Density and volume per atom of crystals of two elements

This table covers 10 crystals of two elements. For each one it gives the density and volume per atom. We calculated these with PBEsol, using VASP 6.6.1.

```
crystal            density (g/cm³)  volume per atom (Å³)
InTe (rock salt)               6.9                 29.23
HfTe2 (CdI2 type)              8.4                 28.66
ZnSb (Pbca)                    6.5                 23.82
ScZr (WC type)                 4.9                 22.87
SrSi2 (P4_332)                 3.5                 22.85
LaZn5 (P6/mmm)                 7.4                 17.45
WGe (rock salt)               12.8                 16.59
Si4B (Im-3m)                   3.0                 13.51
TiO2 (I4_1/amd)                3.8                 11.51
HfH2 (I4/mmm)                 11.8                  8.45
```

Of all the crystals, WGe has the highest density (12.8 g/cm³). Si4B has the lowest density (3.0 g/cm³). For these crystals, the volume per atom does not follow the density in any clear way. The mean atomic mass divided by the volume per atom gives the density. In units of u and Å³, this ratio times 1.6605 is the density in g/cm³.